The table below lists the band gaps of 8 crystals of space group C2, as calculated with HSE06@PBE in GPAW 26.7.0. Before these calculations, the crystal structures had been relaxed with a different method, PBE. The mean atomic mass is taken from the chemical formula and does not depend on the calculations.

| crystal | band gap (eV) | mean atomic mass (u) |
|---|---|---|
| CdHg5Se6 | 1.356 | 132.4 |
| Te5Se | 0.661 | 119.5 |
| Au2BiAsO8 | 2.449 | 67.2 |
| LaLuTa2O8 | 5.898 | 67.0 |
| Al2Ga3In3P8 | 2.103 | 53.5 |
| SiGe3S8 | 2.604 | 41.9 |
| LaYSi2O7 | 6.653 | 36.0 |
| Al4N3F3 | 4.260 | 20.7 |

Among all entries, LaYSi2O7 shows the largest band gap and Te5Se the smallest band gap, with values of 6.653 eV and 0.661 eV respectively. The two properties tend to move in opposite directions: where the mean atomic mass is higher, the band gap is usually smaller. The tendency does not hold for LaLuTa2O8 and SiGe3S8. Here the crystal with the higher mean atomic mass is LaLuTa2O8 (67.0 u against 41.9 u), but the band gap of LaLuTa2O8 (5.898 eV) is larger than that of SiGe3S8 (2.604 eV). For the 3 entries that contain oxygen, the band gap averages 5.000 eV, compared with 2.197 eV for all other entries. For Au2BiAsO8 and LaLuTa2O8, the mean atomic mass is almost equal, at 67.2 u and 67.0 u, whereas the band gap is clearly different, at 2.449 eV and 5.898 eV.